# Maximum atomic spin moment and volume per atom of crystals of four elements

The table below covers 15 crystals of four elements and gives the maximum atomic spin moment and volume per atom of each. AM05 calculations in SIESTA supply every value.

| crystal | structure | max. spin moment of an atom (μB) | volume per atom (Å³) |
|---|---|---|---|
| Fe2RuBiO6 | R3 | 3.6 | 11.390 |
| CaCoNiSb2 | I-4m2 | 0.5 | 19.757 |
| K2FeCuF6 | P4/mmm | 3.9 | 13.999 |
| SrFeNO2 | P4/mmm | 2.0 | 11.054 |
| CrInCN | P4/mmm | 2.8 | 11.246 |
| ZnCdCu2O4 | Pm | 0.0 | 12.551 |
| TaRuPb2O6 | Pmm2 | 0.7 | 12.812 |
| Al6CoNi3Rh2 | Pmm2 | 0.2 | 12.206 |
| Sr2FeWSe6 | Fm-3m | 3.2 | 24.098 |
| K2LiOs2O6 | R-3 | 0.3 | 13.843 |
| Sr2ZrMnO6 | P4/mmm | 2.7 | 12.687 |
| HfTiV2Se8 | Cmm2 | 1.2 | 21.955 |
| CaCoNiBi2 | I-4m2 | 0.8 | 22.018 |
| CaCoNiAs2 | I-4m2 | 0.6 | 16.078 |
| Na2LiOs2O6 | R-3 | 0.2 | 10.939 |

The table's largest maximum atomic spin moment belongs to K2FeCuF6 (3.9 μB), its smallest to ZnCdCu2O4 (0.0 μB). Knowing the volume per atom of a crystal here tells little about its maximum atomic spin moment. The mean maximum atomic spin moment is 3.2 μB among the 4 crystals that contain iron and 0.9 μB among the others.